## Computed transverse speed of sound, lattice parameter a and minimum direct gap for crystals of space group P3m1

This table holds transverse speed of sound, lattice parameter a and minimum direct gap for 8 crystals of space group P3m1. The calculations used r2SCAN+rVV10 as implemented in VASP.

```json
[
  {"crystal": "Al3P2N", "transverse speed of sound (km/s)": 4.6, "a (Å)": 3.60, "minimum direct gap (eV)": 0.6},
  {"crystal": "Al3AsP2", "transverse speed of sound (km/s)": 4.2, "a (Å)": 3.91, "minimum direct gap (eV)": 2.9},
  {"crystal": "Ga3AsP2", "transverse speed of sound (km/s)": 3.4, "a (Å)": 3.89, "minimum direct gap (eV)": 1.7},
  {"crystal": "AlGa2SbP2", "transverse speed of sound (km/s)": 3.3, "a (Å)": 4.01, "minimum direct gap (eV)": 0.2},
  {"crystal": "Ge3Te2Se", "transverse speed of sound (km/s)": 2.1, "a (Å)": 4.09, "minimum direct gap (eV)": 0.7},
  {"crystal": "MgCdHgS3", "transverse speed of sound (km/s)": 1.8, "a (Å)": 4.11, "minimum direct gap (eV)": 1.1},
  {"crystal": "Cd4Se3S", "transverse speed of sound (km/s)": 1.6, "a (Å)": 4.28, "minimum direct gap (eV)": 1.1},
  {"crystal": "MgCdHgSe3", "transverse speed of sound (km/s)": 1.6, "a (Å)": 4.30, "minimum direct gap (eV)": 0.6}
]
```

The lattice parameter a and the transverse speed of sound mostly run against each other: a larger lattice parameter a usually means a lower transverse speed of sound. Compare Al3AsP2 and Ga3AsP2. Al3AsP2 has a larger lattice parameter a (3.91 Å, against 3.89 Å for Ga3AsP2), but a higher transverse speed of sound (4.2 km/s, against 3.4 km/s). Crystals that contain phosphorus (4 of them) average 3.9 km/s in transverse speed of sound, the rest 1.8 km/s.